**Table of density, maximum zone-centre phonon frequency without LO shift, minimum optical phonon frequency and formation energy for crystals of space group Imm2**

The table below gives the density, maximum zone-centre phonon frequency without LO shift, minimum optical phonon frequency and formation energy for 20 crystals of space group Imm2, all of them calculated with PET-OMat-S in UPET.

| crystal | density (g/cm³) | max. phonon at Γ, no LO shift (cm⁻¹) | min. optical phonon at Γ (cm⁻¹) | formation energy (eV/atom) |
|---|---|---|---|---|
| MgHg2Te3 | 6.206 | 234 | 23.53 | −0.3893 |
| Ta2GeTe | 11.835 | 242 | 98.46 | −0.0373 |
| AlGa2P2N | 3.918 | 494 | 94.22 | −0.4458 |
| Al2In2Sb3As | 5.777 | 219 | −112.35 | 0.0397 |
| Ti2Mo2CN | 6.858 | 652 | 156.52 | −0.6275 |
| ZrHf2Nb2N5 | 10.146 | 531 | −157.53 | −1.4732 |
| Ga2In3As2N3 | 6.030 | 481 | 28.48 | −0.0031 |
| LaNdAl2Si2 | 4.870 | 422 | 99.97 | −0.6595 |
| Ti2TaAl8W | 5.936 | 349 | 100.49 | −0.2735 |
| GeSn5C4 | 6.400 | 586 | 64.95 | 0.7205 |
| SnPb2TeS2 | 6.839 | 187 | −110.31 | −0.4216 |
| Pt7Si4 | 14.853 | 392 | 32.47 | −0.5581 |
| Al2GaSb2As | 4.381 | 335 | 64.31 | −0.2164 |
| TiNiPt | 11.940 | 231 | 135.57 | −0.6888 |
| Ga2InSb2As | 5.323 | 232 | 52.47 | −0.1781 |
| ZrTa2W2C5 | 13.044 | 633 | −28.06 | −0.3553 |
| GePb5C4 | 8.927 | 494 | 43.19 | 1.2568 |
| Na2Bi2SeS3 | 5.334 | 217 | −112.56 | −0.7035 |
| In5AsP3N | 5.110 | 385 | 45.61 | −0.0966 |
| Al2MoB2 | 4.506 | 842 | 163.32 | 0.0404 |

- In this set, the density is highest for Pt7Si4 and lowest for AlGa2P2N, at 14.853 g/cm³ and 3.918 g/cm³ respectively.
- Knowing the density of a crystal here gives no clear indication of its minimum optical phonon frequency.
- Averaged over the 6 crystals that contain aluminium, the density is 4.898 g/cm³. For the other crystals the mean is 8.489 g/cm³.
- Although the density is almost equal for Ga2InSb2As (5.323 g/cm³) and Na2Bi2SeS3 (5.334 g/cm³), the minimum optical phonon frequency is 52.47 cm⁻¹ for the former and −112.56 cm⁻¹ for the latter.

Negative values in the table of phonon frequencies stand for imaginary frequencies. Where they appear, the structure is not stable in the form considered here.